Here we list 10 point defects in crystals that contain silicon together with their density of states near the Fermi level, change in volume per atom and distance to the site's neighbours. The values are results of HSE06 calculations that we run in the unnamed code.

```json
[
  {"crystal": "Co3Si", "crystal structure": "P6_3/mmc", "defect": "Sb-doped, cell of 24 atoms", "DOS within 0.4 eV of the Fermi level (states/eV per atom)": 0.510, "change in volume (%)": 3.373, "mean distance to neighbours (Å)": 2.5089},
  {"crystal": "PtSi", "crystal structure": "Pnma", "defect": "6.25% Pb", "DOS within 0.4 eV of the Fermi level (states/eV per atom)": 0.213, "change in volume (%)": 2.911, "mean distance to neighbours (Å)": 2.8001},
  {"crystal": "Nb5Si3", "crystal structure": "P6_3/mcm", "defect": "Sb-doped, cell of 32 atoms", "DOS within 0.4 eV of the Fermi level (states/eV per atom)": 0.414, "change in volume (%)": 1.672, "mean distance to neighbours (Å)": 2.8832},
  {"crystal": "Sc2AlSi2", "crystal structure": "P4/mbm", "defect": "Tl-doped, cell of 30 atoms", "DOS within 0.4 eV of the Fermi level (states/eV per atom)": 0.289, "change in volume (%)": 1.535, "mean distance to neighbours (Å)": 2.7480},
  {"crystal": "Ta2Si", "crystal structure": "I4/mcm", "defect": "Hf-doped, cell of 24 atoms", "DOS within 0.4 eV of the Fermi level (states/eV per atom)": 0.418, "change in volume (%)": 0.853, "mean distance to neighbours (Å)": 3.0342},
  {"crystal": "Y5Si3", "crystal structure": "P6_3/mcm", "defect": "Ga-doped, cell of 32 atoms", "DOS within 0.4 eV of the Fermi level (states/eV per atom)": 0.427, "change in volume (%)": 0.694, "mean distance to neighbours (Å)": 3.2177},
  {"crystal": "WSi2", "crystal structure": "I4/mmm", "defect": "Pt-doped, cell of 48 atoms", "DOS within 0.4 eV of the Fermi level (states/eV per atom)": 0.085, "change in volume (%)": 0.491, "mean distance to neighbours (Å)": 2.6416},
  {"crystal": "BaSi2", "crystal structure": "CdI2 type", "defect": "11.1% Na", "DOS within 0.4 eV of the Fermi level (states/eV per atom)": 0.207, "change in volume (%)": -0.763, "mean distance to neighbours (Å)": 3.2921},
  {"crystal": "Zr5Si3", "crystal structure": "P6_3/mcm", "defect": "Nb-doped, cell of 32 atoms", "DOS within 0.4 eV of the Fermi level (states/eV per atom)": 0.378, "change in volume (%)": -0.872, "mean distance to neighbours (Å)": 2.7670},
  {"crystal": "Pt2Si", "crystal structure": "P-62m", "defect": "5.56% Ni", "DOS within 0.4 eV of the Fermi level (states/eV per atom)": 0.143, "change in volume (%)": -0.910, "mean distance to neighbours (Å)": 2.7195}
]
```

Across the table, distance to the site's neighbours and density of states near the Fermi level vary without a clear pattern between them. For distance to the site's neighbours, the values run between 2.5089 Å for Sb-doped Co3Si and 3.2921 Å for BaSi2 with 11.1% Na.